### Calculated volume per atom and density of crystals that contain gallium

We calculate the volume per atom and density of 6 crystals that contain gallium with PBE+TS, using VASP 6.6.1, and collect the values in the table below.

| crystal | volume per atom (Å³) | density (g/cm³) |
|---|---|---|
| ScGa3 (Cu3Au type) | 15.60 | 6.763 |
| GaN (wurtzite) | 11.50 | 6.045 |
| GaAs (zinc blende) | 23.37 | 5.139 |
| GaAs (wurtzite) | 23.41 | 5.130 |
| GaP (wurtzite) | 20.63 | 4.053 |
| GaAs (Amm2) | 30.68 | 3.914 |

GaAs (Amm2) has the largest volume per atom in the table, at 30.68 Å³, and GaN the smallest, at 11.50 Å³. In general, the density falls as the volume per atom rises, although not in every case. The tendency does not hold between ScGa3 and GaN: the volume per atom is 15.60 Å³ for ScGa3 and 11.50 Å³ for GaN, but the density is 6.763 g/cm³ for ScGa3 and 6.045 g/cm³ for GaN, so ScGa3 has the higher density. Density equals the mean atomic mass over the volume per atom. For ScGa3 the mean atomic mass is 63.53 u, for GaN it is 41.87 u, and this gap is large enough that ScGa3 ends up denser despite its larger volume per atom. Replacing one element by the next heavier one in its group raises the volume per atom at each step: GaN 11.50 Å³, GaP 20.63 Å³, GaAs (wurtzite) 23.41 Å³.